Calculated values of the mean nearest-neighbour distance and surface energy are reported here for 6 films with (100) faces. All calculations used Tersoff as implemented in LAMMPS.

| crystal | crystal structure | film | mean nearest-neighbour distance (Å) | surface energy (J/m²) |
|---|---|---|---|---|
| Si5C(100) | Imm2 | 7.1 Å | 2.0005 | 1.249 |
| SiC(100) | Pmma | 9.0 Å | 1.7752 | 0.845 |
| Si2C(100) | Imm2 | 6.4 Å | 1.9218 | 1.649 |
| SiO2(100) | P4_12_12 | 7.6 Å | 1.6073 | 1.284 |
| Si9C(100) | Imm2 | 7.3 Å | 2.1244 | 1.250 |
| Si3C(100) | Fmm2 | 6.8 Å | 1.8866 | 1.579 |

Of all entries, the mean nearest-neighbour distance is largest for Si9C(100), at 2.1244 Å, and smallest for SiO2(100), at 1.6073 Å. For these crystals, mean nearest-neighbour distance and surface energy vary largely independently of one another.